# Density, density of states near the Fermi level and volume per atom of crystals that contain oxygen: calculated values

The density, density of states near the Fermi level and volume per atom of 8 crystals that contain oxygen were obtained from PBE+D4 calculations performed with CP2K and are collected in the table.

| crystal | structure | density (g/cm³) | DOS within 0.2 eV of the Fermi level (states/eV per atom) | volume per atom (Å³) |
|---|---|---|---|---|
| InBiTeO | P4/nmm | 8.054 | 0.4 | 24.09 |
| CaCuTeO | Pmmm | 4.559 | 0.4 | 22.51 |
| Bi2TeO2 | I4/mmm | 9.357 | 0.1 | 20.50 |
| Sr2CuBr2O2 | I4/mmm | 5.180 | 0.1 | 19.72 |
| BaBiO3 | C2/m | 7.620 | 0.0 | 17.18 |
| GaInO2 | R3m | 5.791 | 0.1 | 15.52 |
| CuBiO2 | P4mm | 8.919 | 0.2 | 14.17 |
| CuO | P4_2/mmc | 5.959 | 0.5 | 11.08 |

No clear relation between the density of states near the Fermi level and the density is apparent in this table. Of all entries, CuO has the highest density of states near the Fermi level and BaBiO3 the lowest, with 0.5 states/eV per atom and 0.0 states/eV per atom respectively.